**Crystals that contain oxygen: calculated effective electron mass and band gap**

The table lists the effective electron mass and band gap of 18 crystals that contain oxygen, calculated with LDA in SIESTA 5.4.2.

```
crystal            structure  electron mass (mₑ)  band gap (eV)
AlGa6InO12                P1                0.25            2.2
Mg5HgO6                P-6m2                0.25            0.4
PbZrO3      cubic perovskite                0.26            2.3
TaAgO3      cubic perovskite                0.33            1.7
K2TaNbO6               Fm-3m                0.36            1.7
Mg4ZrGeO8                I-4                0.38            3.0
YAlO3                    R32                0.51            4.1
TaSn2BiO6               Pmm2                0.54            1.4
ScInSi2O7                 C2                0.54            3.6
Sn3O4                 P2_1/c                0.54            1.8
BaSrTi2O6                R3m                0.57            1.8
HfZnGeSnO6                R3                0.64            1.9
Sc2CuAgO4              P-6m2                0.79            2.1
TiSiO4                  Cmmm                0.80            1.0
CaZrTiPbO6               I-4                0.97            2.6
LiAsO2                  P3m1                1.00            1.6
Ga2PbO4                 Ama2                1.09            3.3
WPbO4                   Pnna                1.94            2.0
```

A mean effective electron mass of 1.06 mₑ is found for the 4 crystals that contain lead, against 0.54 mₑ for the rest. In this set, effective electron mass and band gap do not appear to be related in any clear way.

LDA usually underestimates band gaps relative to measurement.